# Change in volume per atom and distance to the site's neighbours calculated for point defects in crystals that contain nickel

For 7 point defects in crystals that contain nickel, we calculated the change in volume per atom and distance to the site's neighbours with MACE-MPA-0, using MACE. The results are collected in the table below.

| crystal | crystal structure | defect | change in volume (%) | mean distance to neighbours (Å) |
|---|---|---|---|---|
| InNi2SbO6 | R3 | 25% Zn | 0.74 | 2.14 |
| Ni | fcc | 3.7% Mn | 0.56 | 2.50 |
| MnNi4Pd2Pt | P4mm | Ag-doped, cell of 32 atoms | 0.35 | 2.70 |
| FeNi3 | Cu3Au type | 11.1% Mo | 1.13 | 2.54 |
| NiPd | C2/m | 12.5% Ag | 3.29 | 2.71 |
| Hf6NiSb2 | P-62m | 16.7% Bi | 0.71 | 3.01 |
| GaNi | CsCl type | Cu-doped, cell of 32 atoms | 0.57 | 2.56 |

Within this table, the change in volume per atom and the distance to the site's neighbours show no clear relation. The largest distance to the site's neighbours in the table belongs to Hf6NiSb2 with 16.7% Bi (3.01 Å), and the smallest to InNi2SbO6 with 25% Zn (2.14 Å).